**Crystals that contain tin: volume per atom and density of states near the Fermi level**

Below you'll find 11 crystals that contain tin with their volume per atom and density of states near the Fermi level. These are calculated values. The method was PBEsol, run in VASP.

```
crystal,structure,volume per atom (Å³),DOS within 0.2 eV of the Fermi level (states/eV per atom)
SnPbPCl,R3m,26.1,0.1
AgAu2Sn,F-43m,18.6,0.3
Cu2AuSn,Cmcm,15.5,0.3
SiSnPbC,Pmm2,22.2,0.3
Ag2PdSn,Pmn2_1,17.2,0.4
Ni4CuSn5,P4/m,16.3,0.6
Ni3Cu3Sn2,Pmm2,13.0,0.5
Zn2CdSnO4,P3m1,14.3,0.1
Ca2NbSnO6,I4/m,12.8,0.3
Au5Sn,R32,17.9,0.3
SiSnPb,C2/m,27.2,0.4
```

SiSnPb comes out with the largest volume per atom, 27.2 Å³. At the other end is Ca2NbSnO6, with 12.8 Å³. There is no clear link between volume per atom and density of states near the Fermi level among these crystals. For the 3 crystals that contain lead, I get a mean volume per atom of 25.2 Å³. The remaining ones give 15.7 Å³.